Crystals that contain aluminium compared by estimated Vickers hardness and mean nearest-neighbour distance

This table gathers the estimated Vickers hardness and mean nearest-neighbour distance of 10 crystals that contain aluminium, all computed at the PET-OMAD-S level with UPET 0.3.1.

```
crystal         structure  estimated Vickers hardness (GPa)  mean nearest-neighbour distance (Å)
Al6As5P              P3m1                              5.61                                2.434
Al6Sb3AsP2           Pmm2                              4.82                                2.504
Al6Ga4In2As3P9         P1                              5.75                                2.385
Al7InAs3P5             Cm                              5.68                                2.392
Al2GaN3              P3m1                             16.50                                1.902
Al6Sb2AsP3           P3m1                              4.90                                2.432
Al2GaInSb3As           Pm                              3.69                                2.587
Al4AsP3             I-42m                              6.17                                2.379
Al2Ga2Sb3As            Pm                              4.43                                2.557
Al4GaIn3As2P6          Cm                              5.19                                2.413
```

As a rule, though not without exceptions, the estimated Vickers hardness falls as the mean nearest-neighbour distance rises. One departure from the rule concerns Al6As5P and Al6Sb2AsP3. Although Al6As5P has the larger mean nearest-neighbour distance (2.434 Å, compared with 2.432 Å), its estimated Vickers hardness of 5.61 GPa is higher than the 4.90 GPa of Al6Sb2AsP3. Among these crystals, Al2GaInSb3As has the largest mean nearest-neighbour distance, at 2.587 Å, and Al2GaN3 the smallest, at 1.902 Å.